Calculated change in volume per atom and distance to the site's neighbours for beryllium-doped crystals

Calculations with PBEsol in the unnamed plane-wave code supplied the change in volume per atom and distance to the site's neighbours for the 13 beryllium-doped crystals listed here.

| crystal | crystal structure | defect | change in volume (%) | mean distance to neighbours (Å) |
|---|---|---|---|---|
| IrO2 | P4_2/mnm | Be-doped, cell of 24 atoms | -3.16 | 1.8846 |
| MgO2 | Pa-3 | Be-doped, cell of 48 atoms | -2.16 | 1.8999 |
| Ge | diamond | Be-doped, cell of 32 atoms | -1.82 | 2.2421 |
| Si | Cmcm | Be-doped, cell of 36 atoms | -1.66 | 2.2095 |
| ZnS | wurtzite | Be-doped, cell of 36 atoms | -1.62 | 2.1422 |
| Al5Ga2Sb2As5 | R3m | Be-doped, cell of 42 atoms | -1.55 | 2.3504 |
| ZnTe | wurtzite | Be-doped, cell of 36 atoms | -1.28 | 2.4683 |
| Al | I4/mmm | Be-doped, cell of 36 atoms | -1.25 | 2.7745 |
| AuSn | NiAs type | Be-doped, cell of 32 atoms | -1.01 | 2.7253 |
| LiZrAlPd | F-43m | Be-doped, cell of 32 atoms | -0.31 | 2.6737 |
| NiSi2 | fluorite | Be-doped, cell of 24 atoms | 0.47 | 2.3324 |
| B | R-3m | Be-doped, cell of 48 atoms | 0.76 | 1.8402 |
| SiO2 | P3_221 | Be-doped, cell of 27 atoms | 2.68 | 1.5908 |

No consistent connection between change in volume per atom and distance to the site's neighbours can be read from these values. The 3 crystals that contain oxygen have a mean distance to the site's neighbours of 1.7918 Å, the others one of 2.3759 Å.